Band gaps of crystals of space group P3m1

The 12 crystals of space group P3m1 in the table are listed with their band gaps. These were obtained from calculations with PBE+D3 in SIESTA 5.4.2. Before these calculations, the structures were relaxed with PBE+D3(BJ). The column of mean atomic mass is derived from the formula and is not a result of the calculations.

| crystal | band gap (eV) | mean atomic mass (u) |
|---|---|---|
| Bi6TeSe5 | 0.000 | 148.03 |
| GaIn7TeSe7 | 0.179 | 97.12 |
| Ga3InTe4 | 0.279 | 104.30 |
| Al4TeSeS2 | 0.372 | 47.33 |
| AlGaTe2 | 0.526 | 87.98 |
| Ga3InSe4 | 0.590 | 79.98 |
| GaIn3Se2S2 | 0.673 | 79.53 |
| GaInSeS | 0.724 | 73.89 |
| SnSeS | 0.738 | 76.58 |
| Ga6In2Se5S3 | 0.818 | 71.19 |
| Ga8Se7S | 0.896 | 71.42 |
| Ga3InS4 | 1.254 | 56.53 |

In the table, Ga3InS4 has the largest band gap, at 1.254 eV, and Bi6TeSe5 has the smallest band gap, at 0.000 eV. In most cases, a crystal whose mean atomic mass is higher has a smaller band gap. SnSeS and Al4TeSeS2 run against this tendency. SnSeS has the higher mean atomic mass, 76.58 u against 47.33 u, but its band gap, 0.738 eV, is larger than the 0.372 eV of Al4TeSeS2. The values Ga3InS4 1.254 eV, Ga3InSe4 0.590 eV, Ga3InTe4 0.279 eV show the band gap falling at every step down the group.